# Crystals that contain scandium: density and volume per atom

Using VASP with PBE, density and volume per atom were computed for 7 crystals that contain scandium, and these values make up the table below. The mean atomic mass is not a calculated result: it follows directly from the formula.

```
crystal,structure,mean atomic mass (u),density (g/cm³),volume per atom (Å³)
ScAl3N4,P4/mmm,23,3.7,10.3
Sc2BP3,R-3m,32,3.7,14.6
Sc2TaF3,Cmmm,55,6.2,14.7
ScGa2N3,P6/mmm,38,3.2,19.5
Y2ScAs3,P-6m2,75,5.4,23.0
Sc3Hf,I4/mmm,78,5.5,23.7
LaScAs2,R-3m,83,5.5,25.0
```

The volume per atom ranges from 10.3 Å³ for ScAl3N4 up to 25.0 Å³ for LaScAs2. As a rule, though not without exceptions, a larger volume per atom goes together with a higher mean atomic mass in this table. ScGa2N3 runs against this trend. Its volume per atom is larger than that of Sc2TaF3 (19.5 Å³ against 14.7 Å³), yet its mean atomic mass is lower (38 u against 55 u).